The table below lists the ionisation energy, electron affinity and minimum direct gap of 13 films with (100) faces, all calculated with vdW-DF-cx in SIESTA 5.4.2. Before these calculations, the structures were relaxed with a different method, PBE.

```
crystal,crystal structure,film,ionisation energy (eV),electron affinity (eV),minimum direct gap (eV)
BaClF(100),P4/nmm,8.9 Å,6.2,0.446,5.77
KMgSb(100),P4/nmm,9.7 Å,3.3,2.179,1.10
HfO2(100),P4_2/nmc,3.6 Å,6.2,2.261,3.98
SiGe(100),Pmma,"4.0 Å, H-capped",5.1,2.850,2.28
In3AsP2(100),I-4m2,4.3 Å,5.2,3.450,1.71
Al4InSb5(100),Imm2,4.5 Å,5.0,3.532,1.46
Mg4ZnS5(100),C2/m,10.6 Å,4.8,3.534,1.28
AlGa2SbAs2(100),I-4m2,4.2 Å,4.9,3.747,1.15
Pb5Te4Se(100),C2/m,6.6 Å,4.5,3.891,0.60
In3SbAsP(100),Imm2,8.9 Å,4.6,3.996,0.63
ZrTiO4(100),P-42_1m,7.2 Å,7.3,4.801,2.51
In4SeS5(100),C2,14.6 Å,5.9,5.412,0.50
GeSnO4(100),Cmmm,9.8 Å,7.7,7.228,0.46
```

The minimum direct gap ranges from 0.46 eV for GeSnO4(100) up to 5.77 eV for BaClF(100). On the whole, the minimum direct gap is smaller where the electron affinity is larger, although this is a tendency and not a strict rule. ZrTiO4(100) and KMgSb(100) go against this. Although ZrTiO4(100) has the larger electron affinity of the two (4.801 eV and 2.179 eV), its minimum direct gap of 2.51 eV is larger than the 1.10 eV of KMgSb(100).